# Values of band gaps for crystals of space group P4mm

Calculations with r2SCAN in the unnamed code yield the band gaps of the 8 crystals of space group P4mm in the table. The column of mean atomic mass is derived from the formula rather than calculated.

\begin{tabular}{lrr}
\hline
crystal & mean atomic mass (u) & band gap (eV) \\
\hline
CaO & 28.04 & 3.3 \\
KNbO3 & 36.00 & 2.0 \\
Al3Cu & 36.12 & 0.0 \\
PbTiO3 & 60.61 & 2.1 \\
SnSe & 98.84 & 0.3 \\
SrOs & 138.93 & 0.0 \\
BiTe & 168.29 & 0.0 \\
YbRe & 179.63 & 0.0 \\
\hline
\end{tabular}

For the 3 crystals that contain oxygen, the band gap averages 2.5 eV. The remaining crystals average 0.1 eV. A larger band gap mostly goes with a lower mean atomic mass. A counterexample is SnSe, whose band gap of 0.3 eV is larger than the 0.0 eV of Al3Cu, while its mean atomic mass, 98.84 u, is higher than the 36.12 u found for Al3Cu.